Using Quantum ESPRESSO 7.5, we computed the elastic constant C11, Debye temperature, formation energy and mean nearest-neighbour distance of 14 crystals that contain titanium at the PBEsol level. The results are listed in the table.

\begin{tabular}{lrrrrr}
\hline
crystal & structure & C11 (GPa) & elastic Debye temperature (K) & formation energy (eV/atom) & mean nearest-neighbour distance (Å) \\
\hline
Ba2TiPbO6 & P4mm & 259 & 436 & -2.4959 & 2.14 \\
PbTiO3 & cubic perovskite & 320 & 498 & -2.3776 & 2.12 \\
TiSnO3 & cubic perovskite & 322 & 574 & -2.2987 & 2.11 \\
HfTi3N4 & Pm-3m & 652 & 754 & -1.9226 & 2.15 \\
TiN & NiAs type & 575 & 841 & -1.8584 & 2.10 \\
TiVN & P4/nmm & 403 & 730 & -1.3568 & 1.97 \\
TiMoN & P3m1 & 465 & 621 & -1.0044 & 2.06 \\
Ti3InN & Pm-3m & 194 & 324 & -1.0035 & 2.25 \\
HfTi3C4 & P4/mmm & 501 & 760 & -0.8984 & 2.14 \\
TiPdSi & half-Heusler & 212 & 419 & -0.7046 & 2.52 \\
Zr3TiH8 & I4/mmm & 178 & 389 & -0.6533 & 1.97 \\
TiVAs & P4/nmm & 197 & 463 & -0.4605 & 2.54 \\
TiMo2 & I4/mmm & 414 & 443 & -0.1645 & 2.68 \\
TiMo & CsCl type & 239 & 181 & -0.0411 & 2.71 \\
\hline
\end{tabular}

The highest elastic constant C11 in the table belongs to HfTi3N4 (652 GPa) and the lowest elastic constant C11 to Zr3TiH8 (178 GPa). The Debye temperature and the elastic constant C11 are positively correlated: where the Debye temperature is higher, the elastic constant C11 is usually higher too. For PbTiO3 and TiMo2 the trend is reversed: PbTiO3 has the higher Debye temperature of the two (498 K against 443 K), while its elastic constant C11 is lower (320 GPa against 414 GPa). Averaged over the 5 crystals that contain nitrogen, the elastic constant C11 is 458 GPa, against 294 GPa for the others.